**Results for cadmium-doped crystals that contain sulfur: gap between filled and empty levels and substitution energy**

This table gives the gap between filled and empty levels and substitution energy of 9 cadmium-doped crystals that contain sulfur. The values are results of calculations with PBEsol in GPAW.

| crystal | crystal structure | defect | gap between filled and empty levels (eV) | substitution energy (eV) |
|---|---|---|---|---|
| LiAlS2 | P3m1 | Cd-doped, cell of 36 atoms | 0.0 | 1.599 |
| MgTiBi2S6 | R3 | Cd-doped, cell of 30 atoms | 0.0 | 0.484 |
| Cu2HgSnS4 | I-42m | Cd-doped, cell of 32 atoms | 0.0 | −0.790 |
| Cu2ZnSnS4 | I-4 | Cd-doped, cell of 32 atoms | 0.1 | 0.483 |
| Ga4Se3S | – | Cd-doped, sheet, cell of 32 atoms | 0.1 | 1.339 |
| MgZn3Se2S2 | P3m1 | Cd-doped, cell of 32 atoms | 1.3 | 0.390 |
| Lu2MgS4 | spinel | Cd-doped, cell of 28 atoms | 1.5 | 1.595 |
| ZnS | wurtzite | Cd-doped, cell of 36 atoms | 2.1 | 0.497 |
| ZnGa2S4 | I-4 | Cd-doped, cell of 35 atoms | 2.3 | 0.407 |

For these crystals, the substitution energy and the gap between filled and empty levels appear to be unrelated. Compare Cd-doped LiAlS2 and Cd-doped Lu2MgS4. Their substitution energy is nearly the same, 1.599 eV and 1.595 eV. Their gap between filled and empty levels, however, differs clearly: 0.0 eV and 1.5 eV. The defects are neutral. Their energies refer to atoms exchanged with the pure elements.